### Calculated minimum direct gap and mean nearest-neighbour distance for crystals that contain lanthanum

The numbers below are calculated, not measured. They give minimum direct gap and mean nearest-neighbour distance for 17 crystals that contain lanthanum, from PBE runs in Quantum ESPRESSO.

```
crystal             minimum direct gap (eV)  mean nearest-neighbour distance (Å)
LaNO4 (I4_1/amd)                       3.46                                 1.57
La5ScO9 (R3)                           3.94                                 2.27
LaLuO3 (R-3c)                          4.43                                 2.22
LaScAl2O6 (Imm2)                       3.75                                 1.97
La2O3 (Ia-3)                           3.70                                 2.43
LaHO (Fddd)                            2.37                                 2.41
La2LuScO6 (P4/mmm)                     2.35                                 2.22
LaNbO4 (I4_1/a)                        4.24                                 1.98
LaYO3 (P2_1/m)                         4.15                                 2.29
LaLuAl2O6 (Imm2)                       4.56                                 1.99
La2ZrPbO6 (R-3)                        2.75                                 2.22
La2MgO4 (I4/mmm)                       2.65                                 2.14
RbLaHf2O6 (P4/mmm)                     3.64                                 2.23
La2O3 (R-3c)                           4.05                                 2.41
La2WO6 (R-3)                           3.14                                 2.03
LaHfNO2 (Pmma)                         1.39                                 2.16
La4HfTi3O14 (R-3m)                     2.96                                 2.09
```

Minimum direct gap and mean nearest-neighbour distance don't seem related here. Neither one tells you much about the other. Of these crystals, 3 contain hafnium. Their mean minimum direct gap is 2.66 eV, against 3.54 eV for the rest. LaHfNO2 has the smallest minimum direct gap here, 1.39 eV. At the other end is LaLuAl2O6, with 4.56 eV. The minimum direct gap is almost equal for LaScAl2O6 (3.75 eV) and La2O3 (Ia-3) (3.70 eV). The mean nearest-neighbour distance is not. It is 1.97 Å for LaScAl2O6 and 2.43 Å for La2O3 (Ia-3).